Here, 15 crystals of two elements are listed with their Debye temperature and Young's modulus. Each value was computed with PBE+D3(BJ) in GPAW 26.7.0.

| crystal | structure | elastic Debye temperature (K) | Young's modulus (GPa) |
|---|---|---|---|
| CdTe | wurtzite | 151.5 | 34.06 |
| CuI | wurtzite | 171.3 | 37.59 |
| MgTe | zinc blende | 181.5 | 31.45 |
| CdSe | P3_221 | 187.0 | 43.34 |
| CdS | wurtzite | 208.9 | 43.74 |
| ZnTe | zinc blende | 221.0 | 60.54 |
| NaGe3 | Cu3Au type | 238.7 | 51.48 |
| NaZn3 | Cu3Au type | 242.9 | 49.71 |
| SnS2 | Fd-3m | 295.2 | 70.03 |
| HfS2 | Pa-3 | 303.4 | 108.75 |
| PtAs2 | Pa-3 | 367.0 | 224.93 |
| ZnO | wurtzite | 386.1 | 106.79 |
| TiS2 | Pa-3 | 423.0 | 102.92 |
| GaN | zinc blende | 594.7 | 250.49 |
| BN | wurtzite | 1913.3 | 879.23 |

Crystals with a higher Debye temperature tend to have a higher Young's modulus as well. This is a general trend and not a strict rule. The trend does not hold for NaZn3 and ZnTe. NaZn3 has a Debye temperature of 242.9 K, while ZnTe has 221.0 K. However, NaZn3 has a Young's modulus of 49.71 GPa, which is lower than the 60.54 GPa of ZnTe. The table spans values of the Debye temperature from 151.5 K to 1913.3 K. The top value is found for BN. The bottom value is found for CdTe.